Computed formation energy and mean nearest-neighbour distance of crystals that contain molybdenum

What follows is a table of 8 crystals that contain molybdenum with their formation energy and mean nearest-neighbour distance. None of the values is measured. All were calculated at the r2SCAN level using GPAW.

```
crystal           formation energy (eV/atom)  mean nearest-neighbour distance (Å)
AgMo (Pmma)                             0.53                                2.671
Ti3Cu5Mo2 (P3m1)                        0.19                                2.634
TaCu5RhMo (Amm2)                        0.14                                2.574
MoSiGe (Fdd2)                          -0.17                                2.572
Nb3Mo3C4 (P4mm)                        -0.36                                2.100
NbMoSi4 (Cmme)                         -0.43                                2.633
TaWMo2P4 (Pmm2)                        -0.71                                2.465
TaMoN2 (P-3m1)                         -0.76                                2.191
```

The formation energy and the mean nearest-neighbour distance tend to move together. A higher formation energy usually comes with a larger mean nearest-neighbour distance, but not in every case. The tendency does not always hold. For MoSiGe the formation energy is -0.17 eV/atom, for NbMoSi4 it is -0.43 eV/atom. The mean nearest-neighbour distance of MoSiGe is 2.572 Å, which is smaller than the 2.633 Å of NbMoSi4.

Nb3Mo3C4 and TaWMo2P4 also fail to follow the pattern. The values -0.36 eV/atom and -0.71 eV/atom give Nb3Mo3C4 the higher formation energy, but Nb3Mo3C4 reaches a mean nearest-neighbour distance of 2.100 Å, which is smaller than the 2.465 Å of TaWMo2P4. No crystal in the table exceeds AgMo in mean nearest-neighbour distance, which reaches 2.671 Å there, and none falls below Nb3Mo3C4, at 2.100 Å.